**Calculated band gaps of crystals that contain gallium**

The following table gathers 14 crystals that contain gallium, together with their band gaps as calculated at the SCAN level in VASP. All calculations start from structures that were relaxed with PBEsol in a previous step. The mean atomic mass in the table is not a result of the calculations, since it follows directly from the chemical formula.

| crystal | structure | mean atomic mass (u) | band gap (eV) |
|---|---|---|---|
| Y2GaAsN4 | Pm | 47 | 0.7 |
| AlGa3As2P2 | Cm | 56 | 1.6 |
| Sc3GaO6 | R3 | 30 | 4.9 |
| MgZnGa4O8 | F-43m | 35 | 3.4 |
| ZnGa2Te4 | I-4 | 102 | 1.2 |
| AlGaInSb3 | Pmm2 | 96 | 0.3 |
| GaInSbAs | P2 | 95 | 0.0 |
| Y2AlGaO6 | R3 | 37 | 5.7 |
| AlGa2AsP2 | P3m1 | 51 | 1.6 |
| MgGa2In2CdO8 | Cm | 45 | 1.8 |
| Ga2InSb2P | I-4m2 | 88 | 0.0 |
| Ga5InP6 | P3m1 | 54 | 1.2 |
| GaPO4 | I-4 | 27 | 5.4 |
| AlGaIn2N4 | R3m | 48 | 0.6 |

Averaged over the 5 crystals that contain oxygen, the band gap comes to 4.2 eV, compared with 0.8 eV for the rest of the table. Crystals with a higher mean atomic mass tend to have a smaller band gap. Contrary to this tendency, AlGa3As2P2 has a higher mean atomic mass than Y2GaAsN4 (56 u against 47 u), while its band gap is larger (1.6 eV against 0.7 eV).